# Point defects in crystals that contain sulfur and their calculated defect formation energy and maximum gap near the Fermi level

For 9 point defects in crystals that contain sulfur, the defect formation energy and maximum gap near the Fermi level were computed at the r2SCAN+D3(BJ) level with GPAW. The results are collected in the table.

```
crystal	crystal structure	defect	defect formation energy (eV)	max. gap near the Fermi level (eV)
Zr2HfS6	P-3m1	Hf-on-Zr antisite, cell of 36 atoms	0.0	1.185
GeSnS4	P3m1	Sn-on-Ge antisite, cell of 24 atoms	-0.8	1.037
HfSnS4	P3m1	Sn vacancy, cell of 23 atoms	4.2	1.023
Zr2HfSe3S3	P3m1	Zr vacancy (site 1 of 2), cell of 35 atoms	7.0	0.841
W2Se3S	Pmn2_1	Se vacancy (site 2 of 3), cell of 23 atoms	3.1	0.720
ZrHf2Se2S4	C2/m	Zr interstitial, cell of 28 atoms	-1.6	0.507
Mo2Se3S	P3m1	S interstitial, cell of 25 atoms	2.3	0.448
WMo3S8	Pmm2	S vacancy (site 1 of 4), cell of 23 atoms	3.5	0.439
W3MoSe5S3	P3m1	S vacancy (site 2 of 3), cell of 35 atoms	3.9	0.222
```

Among the crystals listed, the Zr vacancy in Zr2HfSe3S3 has the highest defect formation energy, at 7.0 eV, and the Zr interstitial in ZrHf2Se2S4 the lowest, at -1.6 eV. No systematic connection is found between the defect formation energy and the maximum gap near the Fermi level of the crystals listed. For the defect energies, neutral defects and exchange of atoms with the pure elements are assumed.